The table below lists the densities of states near the Fermi level of 13 crystals that contain lead, as they were calculated with PBE in GPAW 26.7.0. Before these calculations, the structures had been relaxed with a different method, PBEsol. The column with the mean atomic mass did not come from the calculations but from the formulas.

```
crystal             mean atomic mass (u)  DOS within 0.2 eV of the Fermi level (states/eV per atom)
NaPb3 (Cu3Au type)                 161.1                                                      0.503
Si2Sn3Pb3 (Pmm2)                   129.2                                                      0.182
La2MgPb (P6_3/mmc)                 127.3                                                      0.780
GePb3C2 (Imm2)                     119.7                                                      0.161
Mg2PtPb (P6_3/mmc)                 112.7                                                      0.198
NiPb3P4 (I-42m)                    100.5                                                      0.244
Si5Pb3 (Amm2)                       95.3                                                      0.264
Ge3Pb2C3 (P3m1)                     83.5                                                      0.336
ZrNbPb2O6 (I4mm)                    69.5                                                      0.375
CoNiPbS4 (Cm)                       64.7                                                      0.542
MnCu2PbS4 (I-42m)                   64.7                                                      0.338
Si3Ge2PbC2 (Pmm2)                   57.6                                                      0.190
CaNb2PbO6 (Amm2)                    52.9                                                      0.323
```

The values of the density of states near the Fermi level spanned the range between GePb3C2, with 0.161 states/eV per atom, and La2MgPb, with 0.780 states/eV per atom. The values of the density of states near the Fermi level were scattered without a clear pattern when set against the mean atomic mass. A similar mean atomic mass did not mean a similar density of states near the Fermi level. The crystals Si2Sn3Pb3 and La2MgPb had a mean atomic mass of 129.2 u and 127.3 u, but a density of states near the Fermi level of 0.182 states/eV per atom and 0.780 states/eV per atom.